# Calculated maximum shift of a host atom, outward shift of the neighbours and defect formation energy for point defects in crystals that contain aluminium

The table below lists the maximum shift of a host atom, outward shift of the neighbours and defect formation energy of 6 point defects in crystals that contain aluminium, all calculated with PET-MAD-S 1.6 in UPET.

| crystal | crystal structure | defect | max. shift of a host atom (Å) | mean outward shift of neighbours (Å) | defect formation energy (eV) |
|---|---|---|---|---|---|
| Ti2AlN | P6_3/mmc | Al-on-N antisite, cell of 32 atoms | 0.226 | 0.2 | 9.0 |
| AlCuSeS | Cm | Se-on-S antisite, −2.25% biaxial strain in the (11-20) plane, cell of 36 atoms | 0.132 | 0.1 | 0.6 |
| LaY3Al8 | P-4m2 | La-on-Y antisite (next to 12 Al, 2 La and 2 Y), cell of 24 atoms | 0.042 | 0.0 | 0.2 |
| Al5GaSb6 | Pm | Ga-on-Al antisite (site 3 of 5), cell of 24 atoms | 0.007 | 0.0 | 0.1 |
| Al5Cu4Ir | P4/m | Al vacancy (8-fold site), cell of 29 atoms | 0.191 | -0.2 | 0.6 |
| AlGa3AsN3 | P3m1 | N vacancy (site 3 of 3), cell of 31 atoms | 0.709 | -0.2 | 2.6 |

Crystals with a larger maximum shift of a host atom tend to have a higher defect formation energy as well, though the trend is not strict. The trend breaks for the N vacancy in AlGa3AsN3 relative to the Al-on-N antisite in Ti2AlN, where a larger maximum shift of a host atom (0.709 Å rather than 0.226 Å) comes with a defect formation energy that is lower, namely 2.6 eV rather than 9.0 eV. These are neutral defects, and the energies assume that atoms are exchanged with the pure elements.